**Work function and density of states near the Fermi level for films that contain silver**

The data set covers 8 films that contain silver. For each crystal it gives work function and density of states near the Fermi level, calculated with PBEsol using Quantum ESPRESSO.

| crystal | crystal structure | film | work function (eV) | DOS within 0.2 eV of the Fermi level (states/eV per atom) |
|---|---|---|---|---|
| YAgSi(10-10) | P-62m | 18.0 Å | 2.97 | 0.24 |
| MgAg(110) | CsCl type | 11.6 Å | 4.17 | 0.34 |
| In8Cu3Ag3Sn4(100) | – | 10 Å, Sn at the surface | 4.33 | 0.49 |
| Ag3Sn(100) | Pmmn | 7.2 Å | 4.51 | 0.30 |
| AgAu(11-20) | – | 9 Å, Ag at the surface | 4.69 | 0.35 |
| Ag2Pd(100) | C2/m | 9.2 Å | 4.82 | 0.32 |
| AgIrGe2(100) | Pmn2_1 | 3.7 Å | 4.85 | 0.66 |
| Cu3Ag2(111) | – | 10 Å, Ag at the surface | 4.86 | 0.29 |

The work function ranges from 2.97 eV for YAgSi(10-10) to 4.86 eV for Cu3Ag2(111). Knowing the density of states near the Fermi level of a crystal here says little about its work function.